Crystals of three elements: bulk modulus and transverse speed of sound

Calculated with PBEsol in VASP, the bulk modulus and transverse speed of sound of 14 crystals of three elements are set out below.

| crystal | structure | bulk modulus (GPa) | transverse speed of sound (km/s) |
|---|---|---|---|
| TaCoW2 | F-43m | 262 | 2.39 |
| TiAl2B6 | R-3m | 214 | 6.35 |
| Ga2Si2O7 | C2/m | 185 | 3.69 |
| Al3InN4 | P-43m | 183 | 4.62 |
| ZnOsO4 | P2/c | 155 | 2.72 |
| HfNiSi4 | R-3m | 144 | 3.37 |
| MgAgP | P4/nmm | 88 | 2.64 |
| Y2SbP | P4/mmm | 75 | 2.94 |
| Zn5Te3Se2 | R3m | 55 | 2.12 |
| RbScSe2 | R-3m | 43 | 2.43 |
| Sn2SbCl | P-6m2 | 40 | 1.50 |
| AlPS4 | I-4 | 24 | 2.64 |
| GaInTe5 | I-4 | 21 | 1.66 |
| Cs2PdCl6 | Fm-3m | 12 | 1.34 |

Where the transverse speed of sound is higher, the bulk modulus is generally higher too. Compare HfNiSi4 with TaCoW2: the transverse speed of sound is 3.37 km/s for HfNiSi4 and 2.39 km/s for TaCoW2, so higher for HfNiSi4, whereas the bulk modulus of HfNiSi4, 144 GPa, is lower than that of TaCoW2, 262 GPa. The transverse speed of sound of TaCoW2, 2.39 km/s, is close to that of RbScSe2, 2.43 km/s. Their bulk moduli, however, are 262 GPa and 43 GPa.